For 6 crystals that contain copper, the net spin moment per atom, degree of spin polarisation near the Fermi level, density and Fermi velocity were calculated with PBEsol, using Quantum ESPRESSO. The values are collected below.

```
crystal,net moment per atom (μB),degree of spin polarisation (%),density (g/cm³),mean Fermi velocity (×10⁵ m/s)
FeCuBC (Amm2),0.27,22,7.34,2.583
GaCoCu2 (Heusler),0.20,45,9.17,3.569
CoCu (Cmmm),0.82,67,9.29,3.321
CoCu2Ag (R-3m),0.41,57,9.71,4.188
CoCuAg2 (P4mm),0.43,71,10.15,2.936
CoCuPt (half-Heusler),0.77,73,12.31,2.345
```

On the whole, the degree of spin polarisation near the Fermi level rises with the density: where the density is higher, the degree of spin polarisation near the Fermi level tends to be higher too. CoCu2Ag and CoCu go the other way. Although the density of CoCu2Ag is higher (9.71 g/cm³ versus 9.29 g/cm³), its degree of spin polarisation near the Fermi level of 57 % is lower than the 67 % found for CoCu.